**Ionisation energy, band gap, energy above the bulk and mean nearest-neighbour distance of sheets that contain platinum**

We calculated the ionisation energy, band gap, energy above the bulk and mean nearest-neighbour distance of 6 sheets that contain platinum with LDA, using SIESTA 5.4.2, and collected the results in the table.

| crystal | form | ionisation energy (eV) | band gap (eV) | energy above the bulk (J/m²) | mean nearest-neighbour distance (Å) |
|---|---|---|---|---|---|
| PtSe2 | 2 layers | 5.15 | 0.21 | 0.439 | 2.52 |
| PtS2 | 2 layers | 5.69 | 0.61 | 0.498 | 2.38 |
| PtSnS4 | 3 layers | 5.92 | 0.69 | 0.297 | 2.41 |
| PtSnSe2S2 | single layer | 6.12 | 1.08 | 0.293 | 2.46 |
| PdPtS4 | single layer | 6.40 | 1.15 | 0.603 | 2.36 |
| PtSeS | single layer | 6.02 | 1.38 | 0.452 | 2.41 |

Where the band gap is larger, the ionisation energy is usually higher too. An exception is PtSeS: its band gap is larger than that of PtSnSe2S2 (1.38 eV against 1.08 eV), yet its ionisation energy is lower (6.02 eV against 6.12 eV). The highest ionisation energy in the table belongs to PdPtS4 (6.40 eV), the lowest to PtSe2 (5.15 eV).